The table below lists mean nearest-neighbour distance and energy above the bulk for 7 sheets that contain tellurium, calculated with r2SCAN+D4 in VASP.

| crystal | form | mean nearest-neighbour distance (Å) | energy above the bulk (J/m²) |
|---|---|---|---|
| BiTeI | 2 layers | 3.119 | 0.21 |
| Bi2Te3 | 2 layers | 3.100 | 0.25 |
| BiSbTe3 | 3 layers | 3.060 | 0.26 |
| In2Te3 | 3 layers | 2.929 | 0.28 |
| Bi2Sb2Te3Se3 | 2 layers | 2.896 | 0.26 |
| Sb2TeSe2 | single layer | 2.872 | 0.27 |
| Sb2TeSeS | 2 layers | 2.856 | 0.33 |

In most cases, the crystal with the higher energy above the bulk has the smaller mean nearest-neighbour distance. The tendency breaks for In2Te3 and Bi2Sb2Te3Se3. Although the energy above the bulk of In2Te3 (0.28 J/m²) is higher than that of Bi2Sb2Te3Se3 (0.26 J/m²), the mean nearest-neighbour distance of In2Te3 (2.929 Å) is larger than that of Bi2Sb2Te3Se3 (2.896 Å).